### Formation energy, mean nearest-neighbour distance and density computed for a set of crystals that contain lutetium

The table lists the formation energy, mean nearest-neighbour distance and density of 6 crystals that contain lutetium, calculated with PET-OMAD-S in UPET 0.3.1. Unlike the other columns, the mean atomic mass is not calculated but taken from the formula.

| crystal | structure | formation energy (eV/atom) | mean nearest-neighbour distance (Å) | density (g/cm³) | mean atomic mass (u) |
|---|---|---|---|---|---|
| LuInAg2 | Heusler | -0.3232 | 2.9539 | 10.577 | 126 |
| LuRu2Sn | Heusler | -0.4119 | 2.7957 | 12.237 | 124 |
| LuZr2B6 | R-3m | -0.9325 | 2.0593 | 7.615 | 47 |
| Lu3InN | Pm-3m | -1.0387 | 2.5088 | 10.911 | 131 |
| LuNbS4 | I4_1/a | -1.1220 | 2.3718 | 5.202 | 66 |
| LuS | zinc blende | -1.5251 | 2.5422 | 6.795 | 104 |

As a tendency, the mean atomic mass increases with the density. LuRu2Sn has a higher density than LuInAg2, 12.237 g/cm³ against 10.577 g/cm³. Its mean atomic mass is nevertheless lower, 124 u against 126 u. LuInAg2 is less dense than LuRu2Sn although its atoms are heavier. Density equals mean atomic mass over volume per atom. The volume per atom of LuInAg2 is 19.8 Å³, compared with 16.8 Å³ for LuRu2Sn. This larger volume explains the lower density. The values of density span from 12.237 g/cm³ for LuRu2Sn down to 5.202 g/cm³ for LuNbS4.